# Calculated minimum direct gaps of crystals that contain nitrogen

The table below gives the minimum direct gaps of 12 crystals that contain nitrogen, as calculated with r2SCAN+rVV10 in VASP. All structures used here were first relaxed with rev-vdW-DF2. The mean atomic mass is not a result of the calculations. It follows directly from the chemical formula.

```
crystal	minimum direct gap (eV)	mean atomic mass (u)
AlB2N3 (Fmm2)	2.7	15
Al3InB2N6 (P3m1)	1.2	25
AlBN2 (Cm)	2.6	16
GaB3As2N2 (Pmm2)	1.2	35
AlB2N3 (P6_3/mmc)	2.9	15
AlB5P2N4 (Cm)	1.5	17
B2AsN (P-6m2)	0.7	28
AlB3P2N2 (Cm)	1.0	19
Al3B5N8 (Pmm2)	3.5	15
AlGa3B2N6 (Amm2)	2.3	28
AlB3N4 (P-6m2)	3.0	14
AlB2N3 (C2/m)	3.4	15
```

Taken as a whole, the table shows a lower mean atomic mass for crystals whose minimum direct gap is larger. An exception is found in AlGa3B2N6 and AlB3P2N2. The minimum direct gap of AlGa3B2N6 is larger (2.3 eV against 1.0 eV), but its mean atomic mass, at 28 u, is higher than that of AlB3P2N2, at 19 u.